**Computed ionisation energy, band gap and electron affinity for films with (10-10) faces**

For 10 films with (10-10) faces we calculated the ionisation energy, band gap and electron affinity with PBE+D3(BJ), using CP2K. The results are collected in the table below. Keep in mind that the geometries come from an earlier relaxation with PBEsol.

```
crystal	crystal structure	film	ionisation energy (eV)	band gap (eV)	electron affinity (eV)
BaNaBi(10-10)	P-62m	14.8 Å	2.660	0.4	2.292
CdPbS2(10-10)	R-3m	3.5 Å	4.273	0.6	3.659
Ge3Sn(10-10)	P-3m1	3.6 Å, H-capped	4.826	1.1	3.691
GaAs(10-10)	wurtzite	6.9 Å	4.958	1.1	3.862
SiC(10-10)	P6_3mc	5.3 Å, H-capped	4.981	3.3	1.694
ZnTe(10-10)	wurtzite	14.8 Å	5.069	1.6	3.455
AlN(10-10)	wurtzite	5.4 Å	5.753	2.6	3.198
Al2GaInO6(10-10)	P-3m1	11.0 Å	6.014	1.7	4.345
Ba3Cl5F(10-10)	–	14 Å, F at the surface	6.846	4.9	1.939
BaCl2(10-10)	–	14 Å, Cl at the surface	6.915	4.7	2.201
```

- In most rows, a larger band gap is paired with a higher ionisation energy. Treat this as a tendency, not a rule.
- A counterexample: SiC(10-10) (band gap 3.3 eV, ionisation energy 4.981 eV) and Al2GaInO6(10-10) (band gap 1.7 eV, ionisation energy 6.014 eV). The band gap of SiC(10-10) is larger, yet its ionisation energy is lower.
- The largest band gap in the table belongs to Ba3Cl5F(10-10), and the smallest band gap belongs to BaNaBi(10-10).